We calculated the minimum direct gap, electron affinity and ionisation energy for 8 films that contain bromine using HSE06@PBE in GPAW, and the results are gathered in the table. Be aware that the structures were not relaxed with the same method. The relaxation was done earlier with PBE.

| crystal | crystal structure | film | minimum direct gap (eV) | electron affinity (eV) | ionisation energy (eV) |
|---|---|---|---|---|---|
| Na2BrF(110) | P4/mmm | 8.4 Å | 6.04 | 1.84 | 7.89 |
| NaBr(001) | rock salt | 9.1 Å | 5.31 | 1.95 | 7.26 |
| SrBr2(100) | Pnma | 17.3 Å | 5.53 | 2.08 | 7.61 |
| Li3AgBrCl3(100) | I4mm | 10.3 Å | 4.91 | 2.84 | 7.02 |
| Ag2BrCl(11-20) | R-3m | 8.1 Å | 2.48 | 4.36 | 6.84 |
| Cs2PtBr6(110) | – | 8 Å, Br at the surface | 2.75 | 4.48 | 7.23 |
| Cs2SnI4Br2(110) | Imm2 | 13.7 Å | 1.49 | 4.96 | 6.45 |
| RbAuBr3(010) | C2/m | 7.5 Å | 2.20 | 5.12 | 7.32 |

Of all entries, RbAuBr3(010) has the largest electron affinity (5.12 eV) and Na2BrF(110) has the smallest electron affinity (1.84 eV). Crystals with a larger minimum direct gap tend to have a smaller electron affinity, though the trend has exceptions. The trend does not hold for SrBr2(100) compared with NaBr(001). Although SrBr2(100) has the larger minimum direct gap, 5.53 eV against 5.31 eV, its electron affinity of 2.08 eV is larger than the 1.95 eV of NaBr(001).